### Crystals of the CsCl type: elastic constant C11 and mean nearest-neighbour distance

Below are 13 crystals of the CsCl type with their elastic constant C11 and mean nearest-neighbour distance. I computed every value in VASP at the PBEsol level.

```
crystal  C11 (GPa)  mean nearest-neighbour distance (Å)
LaIn         65.76                                 3.37
ZnNi        162.63                                 2.46
LiLa         25.18                                 3.30
VFe         298.66                                 2.46
CoGe        210.29                                 2.50
BaZn         44.91                                 3.45
NiGe        179.98                                 2.54
NaPb         29.54                                 3.28
CdAu        116.93                                 2.88
CaIn         51.35                                 3.29
InAg         62.81                                 2.97
LuIr        156.57                                 2.87
ErZn         81.18                                 3.04
```

As a rule, the mean nearest-neighbour distance is smaller where the elastic constant C11 is higher, though not in every case. LaIn has a higher elastic constant C11 than NaPb (65.76 GPa against 29.54 GPa), yet its mean nearest-neighbour distance is larger (3.37 Å against 3.28 Å).